Band gap, ionisation energy and electron affinity of films that contain tellurium

This table holds 19 films that contain tellurium. Each row gives the band gap, ionisation energy and electron affinity, calculated with LDA in GPAW. Before these calculations we relax all structures with PBE.

```
crystal              crystal structure                    film  band gap (eV)  ionisation energy (eV)  electron affinity (eV)
Na2Te(110)                antifluorite                  10.4 Å            2.0                   4.867                   2.917
Pb2TeSe(11-20)                    R-3m                   4.5 Å            1.3                   4.934                   3.626
MgCd2Te2Se(11-20)                 P3m1                   4.5 Å            2.1                   5.910                   3.777
Mg4Te3Se(11-20)                   P3m1                  11.3 Å            2.3                   6.091                   3.823
CdTe(110)                  zinc blende                   4.7 Å            1.8                   5.645                   3.834
Cd3Te2S(100)                     I-4m2                   4.5 Å            1.6                   5.537                   3.891
ZnCd2Te3(11-20)                   P3m1                   6.9 Å            1.5                   5.510                   4.047
GeSnSb2Te5(010)                     Cm                  12.4 Å            0.5                   4.659                   4.119
Pb5TeS4(100)                      C2/m                  12.4 Å            0.7                   4.847                   4.134
Sn3Te2Se(11-20)                  P-3m1                   8.9 Å            0.6                   4.848                   4.257
Cd2HgTe3(100)                    I-4m2                   7.1 Å            1.1                   5.353                   4.271
BeCdHgTe3(11-20)                  P3m1                   8.9 Å            1.2                   5.462                   4.299
HgTe(110)                            –  7 Å, Te at the surface            0.7                   5.115                   4.436
CdPbTe2(100)                    Pmn2_1                   9.1 Å            0.8                   5.230                   4.456
HgZnTe2(11-20)                     R3m                  11.3 Å            0.7                   5.304                   4.578
Sr3Cd3Ge3Te8S4(100)                  –  13 Å, S at the surface            0.7                   5.574                   4.850
Hg3TeSe2(110)                        –  7 Å, Se at the surface            0.5                   5.587                   5.107
Te5Se(100)                          C2                   5.8 Å            0.2                   5.708                   5.472
Hg3TeS2(110)                         –   7 Å, S at the surface            0.3                   5.830                   5.498
```

The electron affinity and the band gap tend to move in opposite directions. A larger electron affinity usually goes with a smaller band gap. GeSnSb2Te5(010) has an electron affinity of 4.119 eV and a band gap of 0.5 eV. CdPbTe2(100) has a larger electron affinity, 4.456 eV. Its band gap, 0.8 eV, is nonetheless larger. This pair goes against the trend. The mean electron affinity is 4.698 eV for the 6 crystals that contain mercury and 4.093 eV for all others.